This page gathers density of states near the Fermi level and Fermi velocity for 9 crystals of space group I4mm. None of these numbers are measured. They come from LDA calculations run in SIESTA 5.4.2. The crystal structures had been relaxed with PBEsol before these calculations. Unlike the other columns, the mean atomic mass is taken from the formula and not from the calculations.

| crystal | DOS within 0.2 eV of the Fermi level (states/eV per atom) | mean atomic mass (u) | mean Fermi velocity (×10⁵ m/s) |
|---|---|---|---|
| WSiGe | 0.17 | 95 | 4.94 |
| MoSiC | 0.40 | 45 | 4.82 |
| AlNiCu | 0.44 | 50 | 6.71 |
| PtMoSi | 0.88 | 106 | 3.86 |
| FeCoNi | 1.18 | 58 | 2.59 |
| NiCuRu | 1.21 | 74 | 2.87 |
| NiIrRu | 1.31 | 117 | 3.65 |
| NiRhRu | 1.34 | 88 | 3.46 |
| CoNiRu | 1.61 | 73 | 2.68 |

The Fermi velocity ranges from 2.59 ×10⁵ m/s for FeCoNi up to 6.71 ×10⁵ m/s for AlNiCu. If you compare pairs of crystals, the one with the higher Fermi velocity mostly has the lower density of states near the Fermi level.

An example that breaks the pattern: NiRhRu (Fermi velocity 3.46 ×10⁵ m/s, density of states near the Fermi level 1.34 states/eV per atom) and FeCoNi (Fermi velocity 2.59 ×10⁵ m/s, density of states near the Fermi level 1.18 states/eV per atom). Although the Fermi velocity of NiRhRu is higher, its density of states near the Fermi level is higher. The mean Fermi velocity is 3.17 ×10⁵ m/s for the 4 crystals that contain ruthenium and 4.58 ×10⁵ m/s for all others.